Surface energy and mean nearest-neighbour distance for a set of films with (010) faces

Each row is one of 8 films with (010) faces. The columns give the surface energy and mean nearest-neighbour distance. These were calculated in LAMMPS with EAM.

\begin{tabular}{lrrrr}
\hline
crystal & crystal structure & film & surface energy (J/m²) & mean nearest-neighbour distance (Å) \\
\hline
Ta3WMo2(010) & Amm2 & 6.4 Å & 2.52 & 2.74 \\
TaMo4(010) & Fmmm & 8.9 Å & 2.14 & 2.72 \\
Al2Cu(010) & Cmcm & 17.5 Å & 1.34 & 2.63 \\
TaW(010) & Cmmm & 11.5 Å & 2.26 & 2.76 \\
CoNiCu(010) & Imm2 & 3.6 Å & 1.86 & 2.49 \\
Fe3Ni2(010) & Fmmm & 3.8 Å & 1.64 & 2.42 \\
Fe3NiPdPt(010) & Amm2 & 7.4 Å & 2.03 & 2.54 \\
TiMo2(010) & P2\_1/m & 8.8 Å & 1.89 & 2.71 \\
\hline
\end{tabular}

Crystals with a larger mean nearest-neighbour distance mostly have a higher surface energy. Compare Al2Cu(010) and CoNiCu(010). Al2Cu(010) has a larger mean nearest-neighbour distance, 2.63 Å against 2.49 Å. Yet its surface energy is lower, 1.34 J/m² against 1.86 J/m². The surface energy is highest for Ta3WMo2(010) (2.52 J/m²) and lowest for Al2Cu(010) (1.34 J/m²). The 3 crystals that contain tantalum have a mean surface energy of 2.31 J/m². The others have a mean of 1.75 J/m².